Crystals that contain gallium: minimum direct gap and effective electron mass

This table gathers calculated minimum direct gap and effective electron mass for 14 crystals that contain gallium. The calculations were done in VASP with PBEsol.

\begin{tabular}{lrrr}
\hline
crystal & structure & minimum direct gap (eV) & electron mass (mₑ) \\
\hline
ZnGa2Te2Se2 & C2 & 0.928 & 0.192 \\
GaBiS3 & P2\_1/m & 1.540 & 0.396 \\
GaInAg2O4 & P2/m & 0.416 & 0.307 \\
Al3Ga4P7 & R3m & 1.766 & 0.363 \\
YSc2GaN4 & I-4m2 & 0.520 & 0.247 \\
LuGaO3 & R3c & 3.518 & 0.371 \\
Li3GaN2 & I4\_1/amd & 1.734 & 0.365 \\
GaIn2BAs4 & I-4 & 0.439 & 0.034 \\
GaCl2 & Pnna & 3.438 & 0.922 \\
ScGaP2O8 & P-4 & 5.021 & 0.706 \\
GaIn4BN6 & Cm & 0.616 & 0.090 \\
Y2GaN3 & I4/mmm & 0.688 & 0.238 \\
Al4GaBi3O12 & R3 & 2.607 & 0.614 \\
Mg2Sc2AlGaO8 & Pm & 3.676 & 0.438 \\
\hline
\end{tabular}

The minimum direct gap and the effective electron mass mostly rise together here. ZnGa2Te2Se2 and GaInAg2O4 go against this. Although ZnGa2Te2Se2 has the larger minimum direct gap of the two, 0.928 eV against 0.416 eV, its effective electron mass is smaller, 0.192 mₑ against 0.307 mₑ. Averaged over the 3 crystals that contain indium, the effective electron mass is 0.144 mₑ. For the rest it is 0.441 mₑ.